The table lists formation energy, volume per atom and density for 10 crystals of space group P-6m2. All values were calculated with SevenNet-l3i5 in SevenNet.

```
crystal    formation energy (eV/atom)  volume per atom (Å³)  density (g/cm³)
WMoN2                           -0.23                 10.45             12.2
Sc2AlP3                         -1.03                 18.17              3.2
W2MoN3                          -0.19                 10.40             13.5
Al2TlCuO4                       -2.01                 11.81              6.8
Mo2SiC                          -0.19                 12.73              7.6
Ir6GePb                          0.27                 15.64             19.0
Ti6GaAs                         -0.47                 16.06              5.6
Sc2ZnGeN4                       -0.68                 12.61              4.7
Y4Sb2S3                         -1.47                 27.91              4.6
Sc3GaN4                         -1.40                 13.03              4.2
```

The density ranges from 3.2 g/cm³ for Sc2AlP3 to 19.0 g/cm³ for Ir6GePb. Crystals with a higher density mostly have a higher formation energy too. Al2TlCuO4 and Sc2AlP3 go against this. The density of Al2TlCuO4 is higher, 6.8 g/cm³ against 3.2 g/cm³. Yet its formation energy is lower, -2.01 eV/atom against -1.03 eV/atom. Of these crystals, 3 contain scandium. Their mean density is 4.0 g/cm³, against 9.9 g/cm³ for the others.